**Young's modulus and elastic constant C11 of elemental crystals from calculation**

The table lists the Young's modulus and elastic constant C11 of 10 elemental crystals, calculated with PET-MAD-S 1.6 in UPET.

| crystal | structure | Young's modulus (GPa) | C11 (GPa) |
|---|---|---|---|
| Hf | fcc | 74 | 85.9 |
| Bi | Pm-3m | 60 | 119.5 |
| Sn | diamond | 49 | 54.6 |
| Ti | fcc | 56 | 94.6 |
| Se | Pm-3m | 48 | 123.0 |
| Pb | hcp | 16 | 54.0 |
| V | bcc | 70 | 181.2 |
| Fe | fcc | 374 | 370.6 |
| Lu | fcc | 37 | 50.8 |
| Pd | P6_3/mmc | 111 | 231.6 |

The elastic constant C11 mostly increases together with the Young's modulus. Hf departs from this trend. Its Young's modulus is higher than that of Se (74 GPa against 48 GPa), yet its elastic constant C11 is lower (85.9 GPa against 123.0 GPa). Values of the Young's modulus lie between 16 GPa, for Pb, and 374 GPa, for Fe.